**Hydrogen interstitials in crystals that contain tellurium: density of states near the Fermi level and maximum shift of a host atom**

The density of states near the Fermi level and maximum shift of a host atom of 6 hydrogen interstitials in crystals that contain tellurium were calculated with rev-vdW-DF2 in VASP, and the results are collected in the following table.

```
crystal,crystal structure,defect,DOS within 0.4 eV of the Fermi level (states/eV per atom),max. shift of a host atom (Å)
NbWTe4,P-6m2,"H interstitial, cell of 25 atoms",0.34,0.110
Ni2SbTe2,P6_3/mmc,"H interstitial, cell of 31 atoms",0.52,0.119
CrTe2,P-3m1,"H interstitial, cell of 28 atoms",0.50,0.134
ZrHfTe2S2,Pm,"H interstitial, cell of 25 atoms",0.31,0.155
TiTe2,CdI2 type,"H interstitial, cell of 28 atoms",0.52,0.318
NiTeSe,P3m1,"H interstitial, cell of 28 atoms",0.49,0.372
```

Neither a rising nor a falling trend of the density of states near the Fermi level with the maximum shift of a host atom can be identified in these data.